For 10 films with (11-20) faces that contain phosphorus, the ionisation energy, mean nearest-neighbour distance and electron affinity listed here come from calculations with PBE, carried out in Quantum ESPRESSO.

| crystal | crystal structure | film | ionisation energy (eV) | mean nearest-neighbour distance (Å) | electron affinity (eV) |
|---|---|---|---|---|---|
| CaGa2P2(11-20) | P6_3/mmc | 3.9 Å | 3.8 | 2.405 | 3.15 |
| GaInAsP(11-20) | R3m | 6.2 Å | 5.1 | 2.486 | 4.57 |
| Al2SbP(11-20) | R3m | 16.6 Å | 4.7 | 2.450 | 4.22 |
| BaCuP(11-20) | P6_3/mmc | 6.3 Å | 3.2 | 2.585 | 2.81 |
| SnP(11-20) | P-3m1 | 8.3 Å | 4.6 | 2.409 | 4.53 |
| Ti2PBr(11-20) | P-6m2 | 5.0 Å | 4.2 | 2.464 | 4.16 |
| AlIn4As2P3(11-20) | R3m | 6.3 Å | 5.2 | 2.520 | 4.54 |
| AlIn4P5(11-20) | R3m | 6.2 Å | 5.3 | 2.497 | 4.59 |
| InBP2(11-20) | P3m1 | 3.7 Å | 5.3 | 2.042 | 4.35 |
| In2SbP(11-20) | R3m | 8.9 Å | 4.8 | 2.638 | 4.00 |

Of all the crystals listed, AlIn4P5(11-20) has the largest electron affinity, namely 4.59 eV, and BaCuP(11-20) the smallest, namely 2.81 eV. Broadly speaking, a higher ionisation energy goes hand in hand with a larger electron affinity in this table. The trend does not always hold. InBP2(11-20) has a higher ionisation energy than GaInAsP(11-20) (5.3 eV against 5.1 eV), yet its electron affinity is smaller: 4.35 eV compared with 4.57 eV.